Values of Young's modulus and transverse speed of sound in crystals that contain aluminium

The 10 crystals that contain aluminium in the table below were calculated with PBEsol in the unnamed code, and for each we give the Young's modulus and transverse speed of sound.

| crystal | Young's modulus (GPa) | transverse speed of sound (km/s) |
|---|---|---|
| AlGaInN3 (Cc) | 229.97 | 3.957 |
| Al2CuPt (P3m1) | 117.86 | 2.192 |
| SrAl2Ge2O8 (P-3) | 92.56 | 3.103 |
| Al5Co4Pt (P4/mmm) | 278.97 | 3.735 |
| AlIn2As2P (Cm) | 83.44 | 2.604 |
| AlGaSe3 (R-3) | 71.45 | 2.233 |
| AlAgRhRu (F-43m) | 182.19 | 2.610 |
| Al3Rh (Cu3Au type) | 140.40 | 3.119 |
| AlGa2InSb4 (P3m1) | 63.78 | 2.173 |
| Al3AuRu2 (P4/mmm) | 253.36 | 3.223 |

Looking at the Young's modulus, the largest value belongs to Al5Co4Pt (278.97 GPa) and the smallest to AlGa2InSb4 (63.78 GPa). Crystals with a higher transverse speed of sound tend to have a higher Young's modulus as well, though not necessarily without exceptions. AlIn2As2P and Al2CuPt run against this pattern. AlIn2As2P has the higher transverse speed of sound (2.604 km/s vs. 2.192 km/s), and still its Young's modulus, 83.44 GPa, is lower than the 117.86 GPa found for Al2CuPt. With a nearly equal transverse speed of sound (2.604 km/s versus 2.610 km/s), AlIn2As2P and AlAgRhRu still have a markedly different Young's modulus, 83.44 GPa versus 182.19 GPa.